The table lists maximum atomic spin moments for 12 crystals of space group Cmcm, calculated with r2SCAN in VASP. Geometry came from a prior PBE+U relaxation. The mean atomic mass column comes from the chemical formula, not from the calculations. Not all of these crystals are known to be makeable. Some are purely hypothetical, and these calculations cannot tell which can be made.

\begin{tabular}{lrr}
\hline
crystal & mean atomic mass (u) & max. spin moment of an atom (μB) \\
\hline
La3NiSnO8 & 55.5 & 0.90 \\
CsRbVF6 & 42.6 & 0.96 \\
V2AlO5 & 26.1 & 1.49 \\
Rb3Co2O4 & 48.7 & 1.51 \\
NaVNiO4 & 28.1 & 1.68 \\
Li4NiAuO5 & 33.0 & 1.84 \\
Rb2MnOF4 & 39.7 & 2.61 \\
Cr2AlF9 & 25.2 & 2.84 \\
MgVFeO4 & 27.9 & 3.59 \\
NaMnGeO4 & 30.7 & 3.77 \\
Sr3FeIr2O9 & 56.5 & 4.00 \\
KFeF4 & 28.5 & 4.25 \\
\hline
\end{tabular}

Maximum atomic spin moment ranges from 0.90 μB for La3NiSnO8 to 4.25 μB for KFeF4. Sorting by maximum atomic spin moment gives no recognisable pattern in mean atomic mass.